For 9 crystals that contain nickel, the density and volume per atom were computed at the PBEsol level in VASP and are listed here.

| crystal | density (g/cm³) | volume per atom (Å³) |
|---|---|---|
| NiSbS4 (P2/m) | 4.61 | 18.5 |
| NiRu4Si10 (I4/m) | 5.93 | 13.9 |
| Ni2Ge (Pnma) | 9.18 | 11.5 |
| CoNiCu2 (I-4m2) | 9.37 | 10.8 |
| Ni3CuSn2Bi (Cm) | 9.67 | 16.8 |
| CoNiCuMo (I-4m2) | 9.90 | 11.6 |
| In2NiAg3 (Pm) | 9.96 | 17.0 |
| Ni2PdPtGe4 (Pm) | 10.12 | 14.6 |
| Co2NiPt (P3m1) | 12.99 | 11.9 |

Sorting the crystals by density did not bring the volume per atom into any clear order. For density we used mean atomic mass (in u) divided by volume per atom (in Å³), multiplied by 1.6605 for g/cm³. NiSbS4 came out with the largest volume per atom, 18.5 Å³, while CoNiCu2 had the smallest volume per atom, 10.8 Å³.